**Crystals of space group P3m1 that contain phosphorus, with calculated effective electron mass and mean nearest-neighbour distance**

The table below gives effective electron mass and mean nearest-neighbour distance for 16 crystals of space group P3m1 that contain phosphorus, calculated with PBE using GPAW. These results do not establish that every crystal in the set can be made, and some of them exist only on paper.

```
crystal    electron mass (mₑ)  mean nearest-neighbour distance (Å)
MgZnPI                   0.20                                 2.47
AlB3P2N2                 0.30                                 1.74
AlIn2AsP2                0.06                                 2.50
AlGa5As5P                0.05                                 2.47
AlB2AsP2                 0.38                                 2.05
Al3InP4                  0.39                                 2.41
AlIn2P3                  0.09                                 2.47
B2PN                     0.42                                 1.70
GaInP2                   0.07                                 2.46
GaAlP2                   0.35                                 2.39
AlBPN                    0.28                                 1.78
AlGa2As2P                0.06                                 2.45
Al4SbAs2P                0.17                                 2.48
Al5InP6                  0.40                                 2.40
GaBP2                    0.32                                 2.10
Ga2InP3                  0.07                                 2.42
```

As a rule, the mean nearest-neighbour distance is smaller where the effective electron mass is larger. This is a tendency, not a strict law. Compare Al3InP4 with AlBPN. Although Al3InP4 has the larger effective electron mass (0.39 mₑ, against 0.28 mₑ), its mean nearest-neighbour distance of 2.41 Å is larger than the 1.78 Å of AlBPN. Compare Al5InP6 with AlB3P2N2 as well: Al5InP6 has the larger effective electron mass of the two, 0.40 mₑ against 0.30 mₑ, and still its mean nearest-neighbour distance, 2.40 Å, is larger than the 1.74 Å found for AlB3P2N2.